For 19 crystals of space group Cm, the formation energy and band gap listed here were calculated with r2SCAN, using VASP.

```
crystal,formation energy (eV/atom),band gap (eV)
WSiGe,-0.07,0.00
Zn4Cd2TeSe2S3,-0.76,0.85
Ta3Si4Ge2C5,0.15,0.00
AlGa3InAs4N,-0.39,0.00
Ga4BiSbAsP,-0.22,0.00
Ta3Nb4VN8,-1.35,0.00
Al5Ga6InSb9As3,-0.29,0.61
Al2In4SbN5,-0.30,0.00
TaNb3As2N2,-0.80,0.00
Ga2In2SbAsP2,-0.33,0.17
Ga6AsN5,-0.43,0.00
ZrSnSe2S2,-1.01,0.25
Ti3CrAlN5,-1.59,0.00
Si8GeSn3,0.24,0.00
Si7GeSn2C2,0.35,0.00
Sn7C,0.44,0.00
Ga4B2As3N3,-0.01,0.00
In5Ag4Au3,-0.09,0.00
HfTi2WO8,-3.08,0.00
```

Between HfTi2WO8 and Sn7C lies the full spread in formation energy, from −3.08 eV/atom to 0.44 eV/atom. Across these crystals, the formation energy does not follow the band gap in any evident way. Averaged over the 3 crystals that contain carbon, the formation energy comes to 0.31 eV/atom, while the others average −0.66 eV/atom.